Computed minimum direct gaps for crystals of three elements

Using HSE06@PBE in GPAW 26.7.0, we calculated the minimum direct gaps of 19 crystals of three elements, and the results are listed below. For the record, LDA was used to relax the crystal structures before these values were calculated. The mean atomic mass is not a calculated result. It follows directly from the formula.

| crystal | structure | mean atomic mass (u) | minimum direct gap (eV) |
|---|---|---|---|
| SrMgO2 | R-3m | 36 | 5.590 |
| Rb2SnCl6 | Fm-3m | 56 | 3.713 |
| CaMg3O8 | R-3 | 20 | 5.873 |
| Ge2SiN4 | Pm | 33 | 4.726 |
| Li2LuCl5 | I4/m | 46 | 6.460 |
| Li5AuCl6 | C2/m | 37 | 4.397 |
| Ga3AsP2 | P3m1 | 58 | 2.252 |
| AlGaO3 | R3c | 29 | 6.077 |
| NaNbO3 | Pna2_1 | 33 | 4.358 |
| SiCO4 | Cmmm | 17 | 4.327 |
| Si5SnC6 | P3m1 | 28 | 3.436 |
| CsPbCl3 | Pnma | 89 | 4.358 |
| In3AsP2 | Imm2 | 80 | 1.091 |
| CsSbF6 | R-3 | 46 | 7.878 |
| CsGe3P3 | Pmc2_1 | 63 | 1.923 |
| Ga3AlN4 | Cm | 37 | 3.993 |
| MgZnO2 | Cmmm | 30 | 3.891 |
| Na3PS4 | P-42_1c | 29 | 3.209 |
| ZrSO | P2_13 | 46 | 4.497 |

At the top end of the minimum direct gap range sits CsSbF6 with 7.878 eV, and at the bottom end sits In3AsP2 with 1.091 eV. Knowing the minimum direct gap of a crystal in this set tells you little about its mean atomic mass.